**Calculated values of density of states near the Fermi level and work function for films that contain carbon**

The following table reports calculated density of states near the Fermi level and work function for 12 films that contain carbon, obtained with PBEsol in SIESTA. The geometries underlying these results were relaxed with r2SCAN in a preceding step.

| crystal | crystal structure | film | DOS within 0.2 eV of the Fermi level (states/eV per atom) | work function (eV) |
|---|---|---|---|---|
| Nb2CN(100) | Imm2 | 7.4 Å | 0.7 | 3.7 |
| Ta2W2CN3(100) | Imm2 | 4.4 Å | 0.7 | 4.0 |
| TiV2C2(11-20) | R-3m | 7.3 Å | 0.7 | 3.4 |
| Ti2CN(11-20) | R-3m | 7.5 Å | 0.3 | 3.4 |
| TiNbC2(11-20) | R-3m | 7.7 Å | 0.3 | 3.6 |
| Ti3MoSi2C6(100) | C2 | 4.8 Å | 0.3 | 4.1 |
| Hf2CN(11-20) | R-3m | 8.1 Å | 0.3 | 2.9 |
| YC2(001) | I4/mmm | 6.1 Å | 0.3 | 4.3 |
| SiC(100) | Pmma | 7.5 Å | 0.3 | 4.6 |
| ZrTi2CN2(110) | I4mm | 8.7 Å | 0.3 | 2.8 |
| ZrHf2CN2(110) | I4mm | 9.1 Å | 0.2 | 2.4 |
| Si3C(11-20) | P3m1 | 10.1 Å | 0.1 | 4.5 |

Within this set, the density of states near the Fermi level and the work function show no clear relation to each other. The mean work function is 4.4 eV among the 3 crystals that contain silicon and 3.4 eV among the remaining ones.